## Crystals of space group P6_3mc that contain sulfur and their density, lattice parameter a and band gap

The table holds 12 crystals of space group P6_3mc that contain sulfur. It lists their density, lattice parameter a and band gap. GPAW 26.7.0 was used to compute these with LDA. The mean atomic mass is a property of the formula. The calculations do not produce it.

| crystal | density (g/cm³) | a (Å) | band gap (eV) | mean atomic mass (u) |
|---|---|---|---|---|
| AgCSN | 3.377 | 4.059 | 2.0 | 41.5 |
| AuCSN | 5.292 | 4.002 | 0.9 | 63.8 |
| GaInSeS | 5.064 | 3.760 | 0.8 | 73.9 |
| CuCSN | 3.165 | 3.695 | 1.7 | 30.4 |
| GaInS2 | 4.542 | 3.671 | 1.0 | 62.2 |
| Al2SeS | 3.057 | 3.609 | 1.1 | 41.2 |
| ZrS2 | 4.031 | 3.595 | 0.6 | 51.8 |
| NbSeS | 5.769 | 3.330 | 0.0 | 68.0 |
| WTeS | 9.495 | 3.288 | 0.5 | 114.5 |
| MoTeS | 7.121 | 3.287 | 0.3 | 85.2 |
| ReTeS | 9.854 | 3.200 | 0.0 | 115.3 |
| WSeS | 8.958 | 3.185 | 0.8 | 98.3 |

Crystals with a larger lattice parameter a mostly have a larger band gap as well. This is a tendency, not a strict rule. An exception: NbSeS has a lattice parameter a of 3.330 Å, above the 3.185 Å of WSeS. Its band gap, 0.0 eV, is smaller than the 0.8 eV of WSeS.

Measured band gaps are usually larger than those from LDA.